Table: band gap and effective hole mass of crystals that contain scandium

Entries: 9 crystals that contain scandium. Columns: band gap and effective hole mass, as calculated with PBE in CP2K. Before these runs, all structures were relaxed using LDA. Mean atomic mass comes from the formula alone, not from the calculations.

| crystal | structure | mean atomic mass (u) | band gap (eV) | hole mass (mₑ) |
|---|---|---|---|---|
| LaScAlBiO6 | R3 | 51.58 | 2.9 | 3.618 |
| Sc2TaNbO8 | P-1 | 40.98 | 3.9 | 2.558 |
| LaScO3 | C2/m | 46.37 | 3.3 | 2.217 |
| ScHf2NbO8 | Cmm2 | 51.90 | 2.7 | 1.937 |
| La2ScNbO7 | Ama2 | 47.97 | 3.3 | 1.478 |
| LuScAl2O6 | I-42m | 36.99 | 3.1 | 1.115 |
| YScGaN3 | P3m1 | 40.93 | 0.8 | 0.637 |
| Sc2CdS4 | Ama2 | 47.22 | 1.8 | 0.614 |
| Sc3GaIn2N6 | C2/m | 43.19 | 0.6 | 0.590 |

The effective hole mass ranges from 0.590 mₑ for Sc3GaIn2N6 to 3.618 mₑ for LaScAlBiO6. Crystals with a larger band gap mostly have a larger effective hole mass. Not every pair follows this. For La2ScNbO7 the band gap is 3.3 eV, for LaScAlBiO6 it is 2.9 eV, yet the effective hole mass of La2ScNbO7, at 1.478 mₑ, is smaller than the 3.618 mₑ of LaScAlBiO6.